Maximum atomic spin moment and gap between filled and empty levels of point defects in crystals that contain silicon

So what we're looking at is maximum atomic spin moment and gap between filled and empty levels for 11 point defects in crystals that contain silicon, all calculated with TASK in VASP. The structures weren't relaxed again. They had been relaxed with r2SCAN before.

| crystal | crystal structure | defect | max. spin moment of an atom (μB) | gap between filled and empty levels (eV) |
|---|---|---|---|---|
| HfSiO4 | I4_1/amd | Br-doped, cell of 36 atoms | 0.279 | 2.362 |
| SrSiO3 | C2/c | B-doped, cell of 30 atoms | 0.431 | 1.085 |
| MgSiO3 | C2/c | 25% Sb | 0.250 | 0.901 |
| CdSiN2 | Pna2_1 | C-doped, cell of 32 atoms | 0.324 | 0.597 |
| SiO2 | P4_12_12 | Pt-doped, cell of 24 atoms | 0.989 | 0.363 |
| Cd2Si2As3P | C2 | Ge-doped, cell of 32 atoms | 0.280 | 0.322 |
| CdSiP2 | I-42d | Bi-doped, cell of 40 atoms | 0.262 | 0.103 |
| YSiTe3 | – | Y vacancy, sheet, cell of 39 atoms | 0.239 | 0.000 |
| Si3N4 | P31c | In-doped, cell of 28 atoms | 0.223 | 0.000 |
| BeSiN2 | Pna2_1 | In-doped, cell of 32 atoms | 0.221 | 0.000 |
| SiGe4SnN8 | I-4 | Al-doped, cell of 28 atoms | 0.115 | 0.000 |

There's a tendency here. Where the gap between filled and empty levels is larger, the maximum atomic spin moment is usually larger as well. Not every crystal fits, though. Br-doped HfSiO4 has a gap between filled and empty levels of 2.362 eV against 0.363 eV for Pt-doped SiO2, but its maximum atomic spin moment, at 0.279 μB, is smaller than the 0.989 μB of Pt-doped SiO2.

Likewise for MgSiO3 with 25% Sb and Ge-doped Cd2Si2As3P: MgSiO3 with 25% Sb comes with the larger gap between filled and empty levels (0.901 eV versus 0.322 eV), and still the maximum atomic spin moment of MgSiO3 with 25% Sb is smaller than that of Ge-doped Cd2Si2As3P, 0.250 μB as opposed to 0.280 μB. Averaged over the 4 crystals that contain oxygen, the gap between filled and empty levels is 1.178 eV, while the others come to 0.146 eV.